The table lists 12 hydrogen interstitials in crystals that contain oxygen with their maximum shift of a host atom and defect formation energy. We calculated these values with PBE, using VASP.

```
crystal    crystal structure                                                                    defect  max. shift of a host atom (Å)  defect formation energy (eV)
YClO                  P4/nmm                                          H interstitial, cell of 25 atoms                           0.28                           3.8
ZrHfSi2O8              I-4m2                                          H interstitial, cell of 37 atoms                           0.43                           3.1
Y2O3                   P-3m1  H interstitial, +1% biaxial strain in the (0001) plane, cell of 31 atoms                           1.01                           2.5
Mg4SiSnO8              F-43m                                          H interstitial, cell of 29 atoms                           0.27                           2.1
AlInO3                   R3c                                          H interstitial, cell of 41 atoms                           0.15                           1.9
MgHfTa2O8                 P2                                          H interstitial, cell of 25 atoms                           0.21                           1.7
NiO                     R-3m                                          H interstitial, cell of 29 atoms                           0.27                           1.6
MgZnO2                Pmc2_1                                          H interstitial, cell of 33 atoms                           0.74                           1.6
InCu7O4                 P2/m                                          H interstitial, cell of 25 atoms                           1.20                           0.7
Ta2O5                   Cmmm                                          H interstitial, cell of 29 atoms                           0.40                           0.5
IrO2                P4_2/mnm                                          H interstitial, cell of 25 atoms                           0.29                           0.2
CdAg2O4             I4_1/amd                                          H interstitial, cell of 29 atoms                           0.38                          −1.0
```

The table gives no clear link between the defect formation energy and the maximum shift of a host atom. Among these crystals, the defect formation energy is highest for the H interstitial in YClO (3.8 eV). It is lowest for the H interstitial in CdAg2O4 (−1.0 eV).